We ran PBE+D4 calculations in CP2K for 11 sheets that contain gallium, and the table gives their mean nearest-neighbour distance and band gap.

```
crystal,form,mean nearest-neighbour distance (Å),band gap (eV)
Ga2Te3,single layer,2.78,0.00
GaSbTeSe2,2 layers,2.77,0.00
Ga2Bi2Te2SeS3,single layer,2.64,0.51
GaTlSeS,single layer,2.54,0.41
Ga2TeSe,2 layers,2.52,1.05
GaInSeS,single layer,2.52,1.26
GaSe,2 layers,2.46,1.47
GaAgSeS,single layer,2.46,0.00
Ga4TeSe2S,single layer,2.45,1.40
AlGaCl6,single layer,2.34,3.88
GaS,3 layers,2.34,1.76
```

Crystals with a larger band gap mostly have a smaller mean nearest-neighbour distance. An exception appears with Ga2Bi2Te2SeS3 (band gap 0.51 eV, mean nearest-neighbour distance 2.64 Å) and GaAgSeS (band gap 0.00 eV, mean nearest-neighbour distance 2.46 Å): the crystal with the larger band gap, Ga2Bi2Te2SeS3, has the larger mean nearest-neighbour distance. The 8 crystals that contain selenium have a mean band gap of 0.76 eV. The others average 1.88 eV.